Volume per atom and density across crystals that contain thallium

Take 14 crystals that contain thallium. Their volume per atom and density were worked out with PBEsol in VASP 6.6.1, and that is what the table shows.

```
crystal              volume per atom (Å³)  density (g/cm³)
V2InTlO6 (R-3)                       24.0             3.58
Ti5TlS8 (C2/m)                       17.8             4.66
InTlSb4 (P6/mmm)                     27.3             8.18
In3Tl5C6 (Pm)                        18.1             9.44
LuMgIn3Tl3 (P-4m2)                   24.7             9.74
AlTl5Bi6 (I4/mmm)                    29.2            10.93
La2MgTl (Heusler)                    29.8             7.06
TlSbSe2 (R-3m)                       27.5             7.30
TaTl3Se4 (I-43m)                     29.8             7.73
AlGa3TlAs5 (R3m)                     24.2             5.60
Sr2TlCdHg4 (R-3m)                    25.8            10.41
LiTl2BiCl6 (P4/mmm)                  28.8             4.82
TlCuSnN2 (P-4m2)                     17.6             7.80
TlCN2 (P6_3/mmc)                     16.0             6.35
```

Knowing the volume per atom of a crystal here doesn't tell you much about its density, since the two aren't related in any obvious way. Dividing the mean atomic mass in u by the volume per atom in Å³ and multiplying by 1.6605 gives the density in g/cm³, since density is simply mass over volume per atom. Ti5TlS8 and TlCuSnN2 have nearly the same volume per atom, 17.8 Å³ and 17.6 Å³, yet their densities are clearly apart, at 4.66 g/cm³ and 7.80 g/cm³.